# Effective hole mass and minimum direct gap of crystals of four elements

This update covers 12 crystals of four elements, with the effective hole mass and minimum direct gap of each calculated with r2SCAN in VASP. For the geometry, we relied on structures relaxed earlier with rev-vdW-DF2.

```json
[
  {"crystal": "CaCdSnO3", "structure": "P4mm", "hole mass (mₑ)": 1.195, "minimum direct gap (eV)": 1.279},
  {"crystal": "ScGeSb3Te7", "structure": "P3m1", "hole mass (mₑ)": 0.087, "minimum direct gap (eV)": 0.397},
  {"crystal": "Al2B2AsN3", "structure": "P-6m2", "hole mass (mₑ)": 0.183, "minimum direct gap (eV)": 0.819},
  {"crystal": "MgPbSeS", "structure": "P6_3mc", "hole mass (mₑ)": 0.716, "minimum direct gap (eV)": 2.394},
  {"crystal": "Al2GaBN4", "structure": "Pmm2", "hole mass (mₑ)": 2.250, "minimum direct gap (eV)": 2.634},
  {"crystal": "GeBi2Sb2Te7", "structure": "P3m1", "hole mass (mₑ)": 0.056, "minimum direct gap (eV)": 0.407},
  {"crystal": "Ge4TeSeS2", "structure": "Pm", "hole mass (mₑ)": 0.290, "minimum direct gap (eV)": 0.901},
  {"crystal": "GaBiTeSe2", "structure": "Cm", "hole mass (mₑ)": 0.274, "minimum direct gap (eV)": 0.887},
  {"crystal": "VReW2S8", "structure": "Imm2", "hole mass (mₑ)": 0.794, "minimum direct gap (eV)": 1.187},
  {"crystal": "ScGe2SbSe5", "structure": "P3m1", "hole mass (mₑ)": 0.466, "minimum direct gap (eV)": 0.759},
  {"crystal": "TiSn4Se2S8", "structure": "P3m1", "hole mass (mₑ)": 0.599, "minimum direct gap (eV)": 0.388},
  {"crystal": "WMo3Te5S3", "structure": "Pm", "hole mass (mₑ)": 1.844, "minimum direct gap (eV)": 1.036}
]
```

Where the effective hole mass is larger, the minimum direct gap is usually larger too. The trend does not hold for TiSn4Se2S8 compared with Al2B2AsN3. With 0.599 mₑ against 0.183 mₑ, TiSn4Se2S8 has the larger effective hole mass, but its minimum direct gap of 0.388 eV is smaller than that of Al2B2AsN3, which is 0.819 eV. The 4 crystals that contain germanium have a mean effective hole mass of 0.225 mₑ, compared with 0.982 mₑ for the rest.